**Elastic constant C44, density, mean nearest-neighbour distance and elastic constant C12 of crystals that contain niobium**

This table gives 11 crystals that contain niobium and their elastic constant C44, density, mean nearest-neighbour distance and elastic constant C12. All values come from MACE-MPA-0 calculations run in MACE.

| crystal | structure | C44 (GPa) | density (g/cm³) | mean nearest-neighbour distance (Å) | C12 (GPa) |
|---|---|---|---|---|---|
| NbFeCoSi | F-43m | 102.0 | 8.057 | 2.508 | 256.60 |
| NbRe2 | CdI2 type | 6.1 | 15.558 | 2.725 | 209.48 |
| HfNb3N4 | P-6m2 | 179.9 | 9.683 | 2.226 | 194.71 |
| HfTi3Nb2N6 | P3m1 | 170.1 | 7.888 | 2.169 | 171.14 |
| NbNiSi | P4_2/mmc | 33.2 | 6.482 | 2.469 | 160.64 |
| NbMoN | P3m1 | 14.9 | 8.854 | 2.127 | 158.77 |
| NbVO4 | P-42_1m | 74.1 | 4.936 | 1.989 | 154.50 |
| SrNbAl2O6 | P4/mmm | 133.7 | 5.362 | 1.989 | 122.55 |
| TaNbAl2O8 | I-4m2 | 35.1 | 5.730 | 1.799 | 115.35 |
| NaNbO3 | R-3 | 23.2 | 4.024 | 2.015 | 75.19 |
| NaLi3Nb2Sb2O12 | R3 | 96.7 | 4.902 | 2.014 | 51.43 |

Of the crystals in the table, NbFeCoSi has the highest elastic constant C12, at 256.60 GPa. NaLi3Nb2Sb2O12 has the lowest, at 51.43 GPa. The table shows a tendency. The higher the elastic constant C12, the higher the density, in most cases. The tendency does not hold for NbFeCoSi and HfNb3N4. The elastic constant C12 of NbFeCoSi is higher: 256.60 GPa against 194.71 GPa. But its density is lower: 8.057 g/cm³ against 9.683 g/cm³. The comparison of HfTi3Nb2N6 with NbMoN also runs against the tendency. The elastic constant C12 of HfTi3Nb2N6 is 171.14 GPa, and that of NbMoN is 158.77 GPa. The density of HfTi3Nb2N6, however, is lower, at 7.888 g/cm³ compared with 8.854 g/cm³.